Calculated values of volume per atom and density are given below for 11 crystals with the fluorite structure that contain hydrogen. All calculations were performed with SevenNet-l3i5 in SevenNet.

```
crystal	volume per atom (Å³)	density (g/cm³)
AcH2	17.2	7.380
TiH2	7.2	3.824
CrH2	5.8	5.178
LuH2	10.6	9.277
CaH2	13.3	1.749
SrH2	16.3	3.043
ErH2	11.3	8.327
HfH2	8.8	11.329
ScH2	9.1	2.860
LaH2	15.1	5.176
ZrH2	9.3	5.526
```

No clear relation between the density and the volume per atom is seen in this table. With the mean atomic mass in u and the volume per atom in Å³, their ratio times 1.6605 gives the density in g/cm³. No monotonic trend in volume per atom is found down the group in the series TiH2 7.2 Å³, ZrH2 9.3 Å³, HfH2 8.8 Å³, in which only one element is varied.